For 9 crystals that contain germanium, we calculated the density and band gap with r2SCAN, using VASP 6.6.1. The results are collected in the table below.

<table>
<tr><th>crystal</th><th>structure</th><th>density (g/cm³)</th><th>band gap (eV)</th></tr>
<tr><td>Si18GeSn</td><td>Cm</td><td>2.77</td><td>0.36</td></tr>
<tr><td>GeSnSeS3</td><td>P1</td><td>3.70</td><td>2.34</td></tr>
<tr><td>Si3GeSn4</td><td>Pmm2</td><td>4.78</td><td>0.00</td></tr>
<tr><td>Mg2CuGeO4</td><td>Cm</td><td>5.03</td><td>0.00</td></tr>
<tr><td>Ge3N4</td><td>I-43d</td><td>5.75</td><td>2.32</td></tr>
<tr><td>HfSiGeSnO8</td><td>Cmmm</td><td>7.00</td><td>2.70</td></tr>
<tr><td>Hf2GeSnO8</td><td>Pmmn</td><td>8.07</td><td>2.81</td></tr>
<tr><td>ThNi2Ge2</td><td>I4/mmm</td><td>9.81</td><td>0.00</td></tr>
<tr><td>Pd2Ge</td><td>P-62m</td><td>10.48</td><td>0.00</td></tr>
</table>

In this table, the density and the band gap show no clear relation.